**Formation energy, density, minimum optical phonon frequency and maximum zone-centre phonon frequency without LO shift for a set of crystals that contain arsenic**

Using PET-OMat-S in UPET 0.3.1, we obtain the formation energy, density, minimum optical phonon frequency and maximum zone-centre phonon frequency without LO shift of 9 crystals that contain arsenic. The table below lists the results.

| crystal | structure | formation energy (eV/atom) | density (g/cm³) | min. optical phonon at Γ (cm⁻¹) | max. phonon at Γ, no LO shift (cm⁻¹) |
|---|---|---|---|---|---|
| Sr3As2 | Immm | -1.0210 | 3.36 | 72.0 | 151.86 |
| Ca2AsBr | P-6m2 | -1.4296 | 2.91 | 73.2 | 204.56 |
| Ga2In4SbAs5 | C2 | -0.2191 | 5.28 | 49.6 | 223.43 |
| GaIn2As3 | Imm2 | -0.2570 | 5.25 | 51.2 | 233.04 |
| AlIn4Sb2As3 | Cm | -0.1972 | 5.14 | 37.3 | 316.44 |
| GaAuAsP | Pmm2 | -0.0446 | 6.85 | 60.1 | 326.96 |
| Al2In2SbAs3 | R3m | -0.2553 | 4.68 | 31.8 | 341.73 |
| In4As2PN | Cm | -0.0547 | 5.44 | 39.6 | 462.88 |
| GaSbAsN | Pm | 0.1402 | 5.80 | 18.4 | 703.46 |

- The table shows a general tendency for the minimum optical phonon frequency to decrease as the maximum zone-centre phonon frequency without LO shift increases, although not in every case.
- The tendency does not hold for GaAuAsP and Ga2In4SbAs5. With 326.96 cm⁻¹ against 223.43 cm⁻¹, GaAuAsP has the higher maximum zone-centre phonon frequency without LO shift, yet its minimum optical phonon frequency is higher: 60.1 cm⁻¹ against 49.6 cm⁻¹.
- Splitting the table, we find a mean minimum optical phonon frequency of 34.3 cm⁻¹ for the 4 crystals that contain antimony and of 59.2 cm⁻¹ for the rest.